The table below lists the bulk moduli of 16 crystals of space group Pm, calculated with PET-MAD-S 1.6+D3(BJ) in UPET. Unlike the other columns, the mean atomic mass is not obtained from the calculations but from the composition.

\begin{tabular}{lrr}
\hline
crystal & mean atomic mass (u) & bulk modulus (GPa) \\
\hline
ScAlB2N4 & 19 & 217 \\
Al4AsP3 & 34 & 81 \\
Ga4AsP3 & 56 & 78 \\
In4AsP3 & 78 & 65 \\
Al3Ga2In5As10 & 77 & 63 \\
Mo4TeSeS6 & 65 & 54 \\
BaSr7Zn4S12 & 58 & 53 \\
Cd3HgSe3S & 101 & 53 \\
Mo4TeSe2S5 & 69 & 46 \\
Mo4Te3S5 & 77 & 45 \\
Mo4Te2SeS5 & 73 & 44 \\
Bi2Sb2Te2SeS3 & 109 & 35 \\
Bi4Sb4Te5Se6S & 123 & 32 \\
Ga4In4Se7S & 83 & 32 \\
BiSb3Te4Se2 & 124 & 29 \\
GaIn3Te4 & 116 & 26 \\
\hline
\end{tabular}

The highest bulk modulus in the table belongs to ScAlB2N4, at 217 GPa. The lowest belongs to GaIn3Te4, at 26 GPa. On the whole, the mean atomic mass is lower where the bulk modulus is higher, though the tendency is not strict.

In4AsP3 and Mo4TeSe2S5 run against this tendency. In4AsP3 has the higher bulk modulus of the two (65 GPa against 46 GPa), yet its mean atomic mass is higher (78 u against 69 u). Likewise, Cd3HgSe3S does not follow the tendency when set beside Mo4Te2SeS5. Its bulk modulus is higher (53 GPa against 44 GPa for Mo4Te2SeS5), and yet its mean atomic mass (101 u) is higher than that of Mo4Te2SeS5 (73 u). The mean bulk modulus is 120 GPa among the 3 crystals that contain aluminium and 46 GPa among those that do not. In the series Al4AsP3 81 GPa, Ga4AsP3 78 GPa, In4AsP3 65 GPa, only one element changes, moving down its group, and the bulk modulus falls at each step.